Results: change in volume per atom, distance to the site's neighbours and substitution energy of bismuth-doped crystals

Calculated values of change in volume per atom, distance to the site's neighbours and substitution energy are given for 12 bismuth-doped crystals. All calculations were carried out in MACE at the MACE-MPA-0 level.

| crystal | crystal structure | defect | change in volume (%) | mean distance to neighbours (Å) | substitution energy (eV) |
|---|---|---|---|---|---|
| AlAs | zinc blende | Bi-doped, cell of 54 atoms | 1.0 | 2.7049 | 1.679 |
| SiGe | zinc blende | Bi-doped, cell of 32 atoms | 2.1 | 2.6823 | 0.933 |
| WN | WC type | Bi-doped, cell of 36 atoms | 2.8 | 2.3424 | 5.792 |
| VSi2 | P6_422 | Bi-doped, cell of 27 atoms | 3.4 | 2.7075 | 3.805 |
| ZrTiPb2O6 | P4mm | Bi-doped, cell of 40 atoms | -0.2 | 2.3200 | 0.543 |
| HgTe | P3_221 | Bi-doped, cell of 24 atoms | -0.3 | 3.0836 | -0.062 |
| Cu2Sb | P4/nmm | Bi-doped, cell of 24 atoms | 1.1 | 2.8542 | 0.356 |
| Nb2VCN2 | P-6m2 | Bi-doped, cell of 24 atoms | 6.4 | 2.3429 | 5.520 |
| Si2GeO6 | C2 | Bi-doped, cell of 36 atoms | 4.7 | 2.1448 | 3.197 |
| GaCuSe2 | I-42d | Bi-doped, cell of 32 atoms | 2.0 | 2.6610 | 1.801 |
| MnSiN2 | Pna2_1 | Bi-doped, cell of 32 atoms | 3.8 | 2.2693 | 5.218 |
| HfTiCN | P4/mmm | Bi-doped, cell of 32 atoms | 3.2 | 2.3800 | 7.589 |

When the crystals are compared in pairs, the one with the larger change in volume per atom usually also has the higher substitution energy. This does not hold for Bi-doped Si2GeO6 compared with Bi-doped WN. With a larger change in volume per atom, 4.7 % versus 2.8 %, Bi-doped Si2GeO6 nonetheless has a lower substitution energy, 3.197 eV versus 5.792 eV. A further exception is found for Bi-doped Nb2VCN2 and Bi-doped HfTiCN: Bi-doped Nb2VCN2 has the larger change in volume per atom (6.4 % against 3.2 %), yet its substitution energy is lower than that of Bi-doped HfTiCN (5.520 eV against 7.589 eV). Of the crystals listed, Bi-doped HfTiCN has the highest substitution energy, 7.589 eV, and Bi-doped HgTe has the lowest substitution energy, -0.062 eV.